**Films that contain germanium and their mean nearest-neighbour distance and surface energy**

The following table contains calculated mean nearest-neighbour distance and surface energy for 9 films that contain germanium. All calculations used PET-OMAD-S+D3(BJ) and were run in UPET.

| crystal | crystal structure | film | mean nearest-neighbour distance (Å) | surface energy (J/m²) |
|---|---|---|---|---|
| MgGeSe3(11-20) | R3c | 9.9 Å | 2.4311 | 0.39 |
| Sc2GeTe2Se2(100) | Imm2 | 11.2 Å | 2.6142 | 0.54 |
| Sr2Ca2SiGe(100) | Pmn2_1 | 9.8 Å | 2.9567 | 0.98 |
| AlGeP(11-20) | P3m1 | 3.9 Å | 2.3268 | 1.12 |
| ZrGeO4(001) | I4_1/a | 7.9 Å | 1.8301 | 1.46 |
| ZnGeN2(010) | P2_1/c | 15.9 Å | 1.8641 | 1.74 |
| GeO2(0001) | P3_221 | 5.7 Å | 1.6998 | 1.93 |
| Ge3N4(0001) | P6_3/m | 7.8 Å | 1.7910 | 2.41 |
| Ru2SiGe(100) | P2_1 | 9.5 Å | 2.4278 | 2.85 |

The mean nearest-neighbour distance and the surface energy are inversely correlated in this set: a larger mean nearest-neighbour distance is mostly accompanied by a lower surface energy. A comparison of Ru2SiGe(100) and ZrGeO4(001) runs against this tendency. Ru2SiGe(100) has the larger mean nearest-neighbour distance of the two (2.4278 Å against 1.8301 Å), while its surface energy (2.85 J/m²) is higher than that of ZrGeO4(001) (1.46 J/m²).

Sr2Ca2SiGe(100) and MgGeSe3(11-20) also run counter to the trend: although the mean nearest-neighbour distance of Sr2Ca2SiGe(100) is larger (2.9567 Å compared with 2.4311 Å), its surface energy, at 0.98 J/m², is higher than that of MgGeSe3(11-20), at 0.39 J/m². Although the mean nearest-neighbour distance is nearly identical for MgGeSe3(11-20) (2.4311 Å) and Ru2SiGe(100) (2.4278 Å), their surface energies differ markedly, at 0.39 J/m² and 2.85 J/m².